### Calculated surface energy and work function for films that contain hafnium

The table below lists the surface energy and work function of 10 films that contain hafnium, calculated with PBEsol in Quantum ESPRESSO.

```json
[
  {"crystal": "Hf3CN2(10-10)", "crystal structure": "P6_322", "film": "9.4 Å", "surface energy (J/m²)": 3.3, "work function (eV)": 3.82},
  {"crystal": "Hf3Ge2(100)", "crystal structure": "P4/mbm", "film": "10.6 Å", "surface energy (J/m²)": 2.4, "work function (eV)": 3.95},
  {"crystal": "HfTi(100)", "crystal structure": "C2", "film": "6.6 Å", "surface energy (J/m²)": 2.2, "work function (eV)": 3.77},
  {"crystal": "ZrHfC2(110)", "crystal structure": "P4/mmm", "film": "9.3 Å", "surface energy (J/m²)": 1.9, "work function (eV)": 4.10},
  {"crystal": "ZrHf(11-20)", "crystal structure": "WC type", "film": "4.8 Å", "surface energy (J/m²)": 1.9, "work function (eV)": 3.36},
  {"crystal": "HfTiSi2Ge2(100)", "crystal structure": "C2", "film": "6.5 Å", "surface energy (J/m²)": 1.8, "work function (eV)": 4.22},
  {"crystal": "Zr4HfN5(001)", "crystal structure": "I4/m", "film": "4.5 Å", "surface energy (J/m²)": 1.7, "work function (eV)": 2.77},
  {"crystal": "HfTa2V2C5(010)", "crystal structure": "Immm", "film": "6.6 Å", "surface energy (J/m²)": 1.6, "work function (eV)": 3.62},
  {"crystal": "Hf3S4(001)", "crystal structure": "C2/m", "film": "5.6 Å", "surface energy (J/m²)": 0.5, "work function (eV)": 3.70},
  {"crystal": "RbHfAgTe3(010)", "crystal structure": "P2_1/m", "film": "6.2 Å", "surface energy (J/m²)": 0.5, "work function (eV)": 4.28}
]
```

A similar work function does not guarantee a similar surface energy. For HfTiSi2Ge2(100) and RbHfAgTe3(010) the work function is 4.22 eV and 4.28 eV, but the surface energy is 1.8 J/m² and 0.5 J/m². For these crystals, knowing the work function tells us little about the surface energy, since the two are not clearly related here.